### Density and mean nearest-neighbour distance of crystals that contain titanium

For 11 crystals that contain titanium, we worked out the density and mean nearest-neighbour distance. The method was SevenNet-0, and the program was SevenNet. The table shows the values. The column with the mean atomic mass needs no calculation. The formula is enough to find it.

| crystal | structure | mean atomic mass (u) | density (g/cm³) | mean nearest-neighbour distance (Å) |
|---|---|---|---|---|
| TiNiSi | Pnma | 44.9 | 5.639 | 2.40 |
| TiCoSiGe | Pmn2_1 | 51.9 | 6.446 | 2.39 |
| Hf2TiN3 | R32 | 74.5 | 10.912 | 2.23 |
| TiNb5N6 | Cmmm | 49.7 | 7.481 | 2.14 |
| Ba2CaTi3O9 | P4/mmm | 40.2 | 5.258 | 2.14 |
| Sr2TiRuO6 | I4/m | 42.0 | 5.643 | 2.11 |
| TiIn3O6 | R3 | 48.8 | 6.352 | 2.08 |
| TiHgO3 | R-3c | 59.3 | 8.311 | 2.06 |
| HfTi2Pb3O9 | P4mm | 69.3 | 8.251 | 2.04 |
| TiSiC2 | Pmc2_1 | 25.0 | 3.587 | 1.91 |
| TiSiSn2O8 | P3m1 | 36.8 | 2.449 | 1.75 |

The density and the mean atomic mass tend to rise together. A crystal with a higher density usually has a higher mean atomic mass too. TiNb5N6 and TiCoSiGe go against this trend. The density of TiNb5N6 is higher (7.481 g/cm³ against 6.446 g/cm³). But its mean atomic mass is lower (49.7 u against 51.9 u).

Density is mass per volume. TiCoSiGe has heavier atoms, but its volume per atom is 13.36 Å³, while that of TiNb5N6 is 11.03 Å³. This is why TiCoSiGe is less dense. We split the table into two groups. The 4 crystals that contain silicon have a mean density of 4.530 g/cm³. The others average 7.458 g/cm³.